For 6 crystals of space group Cm, the band gap, refractive index and bulk modulus given below were calculated with PBEsol, using Quantum ESPRESSO 7.5. As a rule, band gaps obtained with PBEsol fall below the measured ones.

```
crystal    band gap (eV)  long-wavelength refractive index  bulk modulus (GPa)
Mg2TeSe            1.988                             2.303                  41
AsP2N5             2.388                             2.390                 109
BaSrHN             1.820                             2.663                  38
Sc2AlInN4          1.275                             2.947                 209
Al4As3P            1.580                             3.047                  75
Al6SbAs4P          1.125                             3.147                  70
```

The bulk modulus ranges from 38 GPa for BaSrHN to 209 GPa for Sc2AlInN4. The values show no systematic dependence of the refractive index on the bulk modulus. Averaged over the 3 crystals that contain nitrogen, the bulk modulus is 119 GPa. Over the other crystals it is 62 GPa.